Longitudinal speed of sound and shear modulus calculated for crystals of three elements

For 15 crystals of three elements, the longitudinal speed of sound and shear modulus were computed at the PET-MAD-S 1.6 level with UPET. The results are collected in the table.

```
crystal           longitudinal speed of sound (km/s)  shear modulus (GPa)
TlCdI3 (Cmcm)                                   2.24                 8.54
Cu4IBr3 (P-43m)                                 3.49                11.87
HfTiTe4 (Pc)                                    3.63                25.31
Cu2PBr (R3m)                                    3.95                14.70
Ga5In2As7 (Cm)                                  4.46                35.62
Mg2AlIn (P2/m)                                  4.71                25.11
Th3YN4 (Pm-3m)                                  5.05                82.49
RhIrMo6 (Pm-3)                                  5.10                79.81
GeSn4C3 (P-43m)                                 5.13                51.78
Zr3TiN2 (Pm)                                    6.55                84.60
AlIn2F9 (P-3m1)                                 6.64                45.25
Nb4CN3 (Cmmm)                                   7.21               117.86
CrW2O9 (Cmmm)                                   7.62               111.67
Li8TiO6 (P6_3cm)                                8.22                57.76
MgTiO3 (R-3)                                    8.61                91.74
```

The shear modulus is mostly higher where the longitudinal speed of sound is higher. Against this trend, the shear modulus of AlIn2F9 (45.25 GPa) is lower than that of Th3YN4 (82.49 GPa), even though the longitudinal speed of sound of AlIn2F9 (6.64 km/s) is higher than that of Th3YN4 (5.05 km/s). Also inconsistent with the tendency are the values for Li8TiO6 and Zr3TiN2. The shear modulus of Li8TiO6 is lower (57.76 GPa against 84.60 GPa), even though Li8TiO6 has the higher longitudinal speed of sound (8.22 km/s against 6.55 km/s). When the 3 crystals that contain nitrogen are taken separately, their mean shear modulus is 94.98 GPa, against 46.60 GPa for all others.